For 12 films that contain indium, the ionisation energy, mean nearest-neighbour distance, minimum direct gap and electron affinity were calculated with HSE06 using the unnamed code and are given below.

```json
[
  {"crystal": "ScInS2(11-20)", "crystal structure": "P6_3/mmc", "film": "9.2 Å", "ionisation energy (eV)": 4.5, "mean nearest-neighbour distance (Å)": 2.61, "minimum direct gap (eV)": 1.894, "electron affinity (eV)": 2.7},
  {"crystal": "InBiO3(11-20)", "crystal structure": "R3c", "film": "11.7 Å", "ionisation energy (eV)": 6.8, "mean nearest-neighbour distance (Å)": 2.10, "minimum direct gap (eV)": 3.698, "electron affinity (eV)": 3.1},
  {"crystal": "Mg2InCuS4(100)", "crystal structure": "I-42m", "film": "5.6 Å", "ionisation energy (eV)": 5.5, "mean nearest-neighbour distance (Å)": 2.38, "minimum direct gap (eV)": 2.418, "electron affinity (eV)": 3.4},
  {"crystal": "In2GeTe(110)", "crystal structure": "I-42d", "film": "4.5 Å", "ionisation energy (eV)": 5.3, "mean nearest-neighbour distance (Å)": 2.68, "minimum direct gap (eV)": 1.837, "electron affinity (eV)": 3.5},
  {"crystal": "InAg2BS4(100)", "crystal structure": "I-4", "film": "8.3 Å", "ionisation energy (eV)": 5.9, "mean nearest-neighbour distance (Å)": 2.12, "minimum direct gap (eV)": 2.533, "electron affinity (eV)": 3.7},
  {"crystal": "ZnInAsTe(11-20)", "crystal structure": "R3m", "film": "8.6 Å", "ionisation energy (eV)": 5.5, "mean nearest-neighbour distance (Å)": 2.54, "minimum direct gap (eV)": 1.764, "electron affinity (eV)": 3.8},
  {"crystal": "In4AsP3(11-20)", "crystal structure": "P3m1", "film": "6.3 Å", "ionisation energy (eV)": 5.8, "mean nearest-neighbour distance (Å)": 2.54, "minimum direct gap (eV)": 1.903, "electron affinity (eV)": 4.0},
  {"crystal": "InCdAgSe3(010)", "crystal structure": "Cm", "film": "6.4 Å", "ionisation energy (eV)": 6.0, "mean nearest-neighbour distance (Å)": 2.57, "minimum direct gap (eV)": 1.964, "electron affinity (eV)": 4.0},
  {"crystal": "Ga2In2Te5S(010)", "crystal structure": "Cm", "film": "4.2 Å", "ionisation energy (eV)": 6.1, "mean nearest-neighbour distance (Å)": 2.56, "minimum direct gap (eV)": 2.053, "electron affinity (eV)": 4.1},
  {"crystal": "InHgPSe(11-20)", "crystal structure": "R3m", "film": "10.5 Å", "ionisation energy (eV)": 5.8, "mean nearest-neighbour distance (Å)": 2.53, "minimum direct gap (eV)": 1.453, "electron affinity (eV)": 4.3},
  {"crystal": "In2S3(10-10)", "crystal structure": "R-3c", "film": "7.6 Å", "ionisation energy (eV)": 7.1, "mean nearest-neighbour distance (Å)": 2.47, "minimum direct gap (eV)": 2.518, "electron affinity (eV)": 4.5},
  {"crystal": "In2O3(11-20)", "crystal structure": "R-3c", "film": "5.5 Å", "ionisation energy (eV)": 7.4, "mean nearest-neighbour distance (Å)": 2.07, "minimum direct gap (eV)": 2.238, "electron affinity (eV)": 5.2}
]
```

Among the crystals listed, In2GeTe(110) has the largest mean nearest-neighbour distance, at 2.68 Å, and In2O3(11-20) the smallest, at 2.07 Å. In most cases, the mean nearest-neighbour distance is smaller where the minimum direct gap is larger. An exception is formed by InCdAgSe3(010) and InHgPSe(11-20): InCdAgSe3(010) has the larger minimum direct gap (1.964 eV against 1.453 eV), yet its mean nearest-neighbour distance is larger (2.57 Å against 2.53 Å).